### Density, basal-plane lattice thermal conductivity at 300 K and mean nearest-neighbour distance of crystals that contain antimony

Here 11 crystals that contain antimony are set side by side by their density, basal-plane lattice thermal conductivity at 300 K and mean nearest-neighbour distance. Every value was computed with PET-OMat-S using UPET.

| crystal | density (g/cm³) | basal-plane lattice thermal conductivity at 300 K (W/(m K)) | mean nearest-neighbour distance (Å) |
|---|---|---|---|
| PbSb2O6 (P-31m) | 6.6 | 6 | 2.0891 |
| GaB2SbAs2 (I-4m2) | 5.4 | 56 | 2.2371 |
| GaSb (R-3m) | 5.2 | 14 | 2.6059 |
| LiZnSb (P6_3mc) | 5.2 | 1 | 2.7546 |
| AlIn5Sb3As3 (P3m1) | 5.2 | 6 | 2.7012 |
| AlGa2SbAs2 (P3m1) | 4.7 | 18 | 2.5184 |
| AlGa2Sb2P (I-4m2) | 4.5 | 19 | 2.5665 |
| B3SbP2 (I-4m2) | 4.3 | 176 | 2.0388 |
| BaMg2Sb2 (P-3m1) | 4.3 | 4 | 3.0419 |
| AlGaSbP (P3m1) | 4.1 | 23 | 2.4868 |
| Al7Sb2As2P3 (R3m) | 3.3 | 23 | 2.4614 |

The mean nearest-neighbour distance and the basal-plane lattice thermal conductivity at 300 K tend to pull in opposite directions: where the mean nearest-neighbour distance is larger, the basal-plane lattice thermal conductivity at 300 K is usually lower. The trend does not always hold. AlGa2Sb2P has a larger mean nearest-neighbour distance than PbSb2O6 (2.5665 Å against 2.0891 Å), yet its basal-plane lattice thermal conductivity at 300 K is higher: 19 W/(m K) compared with 6 W/(m K). Averaged over the 4 crystals that contain phosphorus, the basal-plane lattice thermal conductivity at 300 K comes to 60 W/(m K). The remaining crystals average 15 W/(m K).